For a first look at crystals of space group I-4, the table shows the volume per atom and elastic constant C33 of 12 of them, as calculated with SevenNet-l3i5+D3(BJ) in SevenNet. You do not need a calculation for the mean atomic mass: it comes straight from the formula.

| crystal | volume per atom (Å³) | mean atomic mass (u) | C33 (GPa) |
|---|---|---|---|
| BNO4 | 7.8 | 14.80 | 273.8 |
| AlNO4 | 11.1 | 17.50 | 68.3 |
| Al4GaP5 | 20.2 | 33.25 | 126.2 |
| Zn4SiGeO8 | 12.0 | 35.02 | 166.4 |
| Al4GaAsP4 | 20.7 | 37.65 | 122.4 |
| SiGeSn2O8 | 10.3 | 38.84 | 196.6 |
| ZrHfSiGeO8 | 10.2 | 41.54 | 331.9 |
| ZrHfGe2O8 | 10.5 | 45.25 | 308.9 |
| LaScTaNbO8 | 12.6 | 48.81 | 186.8 |
| LaLuNb2O8 | 13.0 | 52.31 | 185.7 |
| ScBiO4 | 28.3 | 52.99 | 17.2 |
| InCu2BSe4 | 20.5 | 71.08 | 89.6 |

The elastic constant C33 runs from 17.2 GPa for ScBiO4 up to 331.9 GPa for ZrHfSiGeO8. The volume per atom and the elastic constant C33 tend to move in opposite directions: where the volume per atom is larger, the elastic constant C33 is mostly lower. Al4GaP5 and AlNO4 go against this. With 20.2 Å³, Al4GaP5 has the larger volume per atom (for AlNO4 it is 11.1 Å³), but the elastic constant C33 of Al4GaP5, 126.2 GPa, is higher than that of AlNO4, 68.3 GPa. The 4 crystals that contain germanium have a mean elastic constant C33 of 250.9 GPa. For the others, the mean is 133.8 GPa.

One caution: these calculations can't show whether every crystal here can be made. Some are only known on paper.